Table of calculated defect formation energy and maximum gap near the Fermi level: point defects in crystals that contain phosphorus

For 18 point defects in crystals that contain phosphorus, the defect formation energy and maximum gap near the Fermi level were calculated with PBEsol, using VASP. The results are given in the table below.

| crystal | crystal structure | defect | defect formation energy (eV) | max. gap near the Fermi level (eV) |
|---|---|---|---|---|
| Na2PS3 | C2/m | Na vacancy (site 2 of 2), cell of 35 atoms | 3.1 | 2.81 |
| Al2Ga4As3P3 | Pm | Al-on-Ga antisite (next to 2 As and 2 P), cell of 24 atoms | −0.3 | 1.14 |
| Al2AsP | R3m | As vacancy, +1.2% biaxial strain in the (0001) plane, cell of 51 atoms | 4.0 | 1.10 |
| Al2GaIn2P5 | Cm | In interstitial, cell of 31 atoms | 3.5 | 1.01 |
| AgPS3 | C2/m | P vacancy, cell of 29 atoms | 1.8 | 0.94 |
| Al4SbAs2P | Pmm2 | P-on-Sb antisite, cell of 32 atoms | −0.9 | 0.87 |
| Ga2AsP | R3m | Cu interstitial, cell of 29 atoms | 2.0 | 0.79 |
| Na3P | P6_3/mmc | P vacancy, cell of 23 atoms | 2.5 | 0.74 |
| SrZn2P2 | P-3m1 | Sr vacancy, cell of 29 atoms | 4.4 | 0.74 |
| Ga2InAsP2 | Imm2 | Ga-on-In antisite, cell of 30 atoms | −0.3 | 0.68 |
| AlInAsP | Pmm2 | P vacancy, cell of 31 atoms | 3.2 | 0.66 |
| Na6AsPSe8 | P-4 | Na vacancy (site 1 of 4), cell of 31 atoms | 2.5 | 0.62 |
| GaP | R-3m | P vacancy, cell of 27 atoms | 2.6 | 0.48 |
| AlGa2SbP2 | Imm2 | P interstitial, −2.25% biaxial strain in the (001) plane, cell of 31 atoms | 2.3 | 0.45 |
| Al2InP3 | P3m1 | P vacancy (next to 1 Al and 3 In), −2.4% biaxial strain in the (0001) plane, cell of 23 atoms | 1.8 | 0.42 |
| Ga3As2P | Imm2 | P-on-Ga antisite (next to 3 As and 1 P), cell of 30 atoms | 2.5 | 0.41 |
| In4AsP3 | I-42m | As vacancy, cell of 31 atoms | 2.5 | 0.40 |
| Al2Ga3InP6 | P-4m2 | P-on-Al antisite, cell of 24 atoms | 2.8 | 0.33 |

No consistent pattern links the defect formation energy to the maximum gap near the Fermi level here. Of the crystals in the table, the Sr vacancy in SrZn2P2 has the highest defect formation energy, at 4.4 eV, and the P-on-Sb antisite in Al4SbAs2P has the lowest, at −0.9 eV. Each defect is neutral, and the pure elements serve as the source and sink for the atoms exchanged.